**Table of surface energy and density of states near the Fermi level for films with (10-10) faces**

The table below covers 13 films with (10-10) faces. For each one it gives the surface energy and density of states near the Fermi level as I computed them with PBE in Quantum ESPRESSO 7.5.

```
crystal,crystal structure,film,surface energy (J/m²),DOS within 0.2 eV of the Fermi level (states/eV per atom)
TaSiC2(10-10),P6_3mc,13.9 Å,1.502,0.32
ZnNiSn2(10-10),P-3m1,14.7 Å,0.736,0.47
ZrTi2N3(10-10),P-3m1,8.0 Å,2.513,0.55
CoGe2(10-10),CdI2 type,7.9 Å,0.707,0.71
V3CN2(10-10),P-3m1,10.1 Å,2.086,0.75
Re(10-10),P6_3/mmc,9.6 Å,2.932,0.91
CrSb(10-10),NiAs type,3.5 Å,0.902,1.03
Ru(10-10),hcp,11.8 Å,2.963,1.21
FeNi(10-10),R-3m,3.6 Å,2.232,1.21
RuMoP(10-10),P-62m,5.2 Å,2.499,1.26
TiPdGe(10-10),P-62m,3.8 Å,1.605,1.31
CoIr(10-10),NiAs type,9.2 Å,2.281,1.45
LaY(10-10),R-3m,4.2 Å,0.969,2.39
```

The surface energy ranges from 0.707 J/m² for CoGe2(10-10) up to 2.963 J/m² for Ru(10-10). For these entries the surface energy and the density of states near the Fermi level look unrelated, at least without a clear trend one way or the other.